Computed density and volume per atom: crystals of two elements

The density and volume per atom of 18 crystals of two elements in this table come from PBE calculations in the unnamed code. Mean atomic mass is fixed by the formula, so it is not a result of these calculations.

| crystal | density (g/cm³) | mean atomic mass (u) | volume per atom (Å³) |
|---|---|---|---|
| Si2Ge (Imma) | 3.33 | 43 | 21.4 |
| AlO6 (R-3m) | 2.41 | 18 | 12.1 |
| NiSi (P4/mmm) | 6.36 | 43 | 11.3 |
| Li5Cl3 (Im-3m) | 1.54 | 18 | 19.0 |
| RhC (zinc blende) | 7.94 | 57 | 12.0 |
| RhRu2 (P4/mmm) | 11.41 | 102 | 14.8 |
| GaN (P6_222) | 6.47 | 42 | 10.7 |
| In4Ru (P4/mmm) | 5.80 | 112 | 32.1 |
| MgI (Fd-3m) | 3.81 | 76 | 33.0 |
| MgTe5 (P-62m) | 5.98 | 110 | 30.7 |
| W2Mo (P6/mmm) | 15.59 | 155 | 16.5 |
| Zr2P3 (P-3m1) | 4.73 | 55 | 19.3 |
| Mo5Si (F-43m) | 8.69 | 85 | 16.2 |
| BaS (P4/mmm) | 4.94 | 85 | 28.5 |
| Rh3Os5 (P1) | 18.43 | 157 | 14.2 |
| CuH2 (I4/mmm) | 4.04 | 22 | 9.0 |
| CdW2 (I4/mmm) | 14.96 | 160 | 17.8 |
| Zr3Si (Cu3Au type) | 6.27 | 75 | 20.0 |

A higher density is mostly found in crystals whose mean atomic mass is higher. An exception: MgI has a higher mean atomic mass than GaN (76 u against 42 u), while its density is lower (3.81 g/cm³ against 6.47 g/cm³). The less dense crystal is MgI, despite its heavier atoms. Its volume per atom of 33.0 Å³, against 10.7 Å³ for GaN, outweighs the extra mass.